### Results for crystals that contain niobium: elastic constant C12, transverse speed of sound and mean nearest-neighbour distance

Using MACE 0.3.16 with MACE-MPA-0, I calculated the elastic constant C12, transverse speed of sound and mean nearest-neighbour distance of 10 crystals that contain niobium, as listed below.

```json
[
  {"crystal": "Nb15Sn (Pm-3m)", "C12 (GPa)": 133, "transverse speed of sound (km/s)": 1.7, "mean nearest-neighbour distance (Å)": 2.8494},
  {"crystal": "Ba2LaNbO6 (Fm-3m)", "C12 (GPa)": 71, "transverse speed of sound (km/s)": 2.4, "mean nearest-neighbour distance (Å)": 2.2744},
  {"crystal": "Ba2NbBiO6 (Fm-3m)", "C12 (GPa)": 78, "transverse speed of sound (km/s)": 2.6, "mean nearest-neighbour distance (Å)": 2.2670},
  {"crystal": "Ba2NbSbO6 (P4/mmm)", "C12 (GPa)": 61, "transverse speed of sound (km/s)": 3.0, "mean nearest-neighbour distance (Å)": 2.2536},
  {"crystal": "NbCrSiC (R3m)", "C12 (GPa)": 117, "transverse speed of sound (km/s)": 3.4, "mean nearest-neighbour distance (Å)": 2.1935},
  {"crystal": "KBaNbPbO6 (F-43m)", "C12 (GPa)": 69, "transverse speed of sound (km/s)": 3.4, "mean nearest-neighbour distance (Å)": 2.2282},
  {"crystal": "BaCaNb2O6 (P4mm)", "C12 (GPa)": 130, "transverse speed of sound (km/s)": 3.4, "mean nearest-neighbour distance (Å)": 2.1686},
  {"crystal": "BaCaNb2O6 (Fm-3m)", "C12 (GPa)": 92, "transverse speed of sound (km/s)": 3.5, "mean nearest-neighbour distance (Å)": 2.2169},
  {"crystal": "HfNbSi2O8 (I-4m2)", "C12 (GPa)": 77, "transverse speed of sound (km/s)": 3.9, "mean nearest-neighbour distance (Å)": 1.7229},
  {"crystal": "TiNbCN (P3m1)", "C12 (GPa)": 192, "transverse speed of sound (km/s)": 4.5, "mean nearest-neighbour distance (Å)": 2.1957}
]
```

Crystals with a higher transverse speed of sound mostly had a smaller mean nearest-neighbour distance. This did not hold for BaCaNb2O6 (Fm-3m) compared with NbCrSiC. With a higher transverse speed of sound of 3.5 km/s against 3.4 km/s, BaCaNb2O6 (Fm-3m) still had a larger mean nearest-neighbour distance, 2.2169 Å against 2.1935 Å. I found a further exception in TiNbCN compared with BaCaNb2O6 (P4mm). The transverse speed of sound of TiNbCN was higher (4.5 km/s vs. 3.4 km/s), but the mean nearest-neighbour distance of TiNbCN was larger (2.1957 Å vs. 2.1686 Å). Of all the crystals in the table, Nb15Sn came out with the largest mean nearest-neighbour distance, 2.8494 Å, while HfNbSi2O8 came out with the smallest mean nearest-neighbour distance, 1.7229 Å.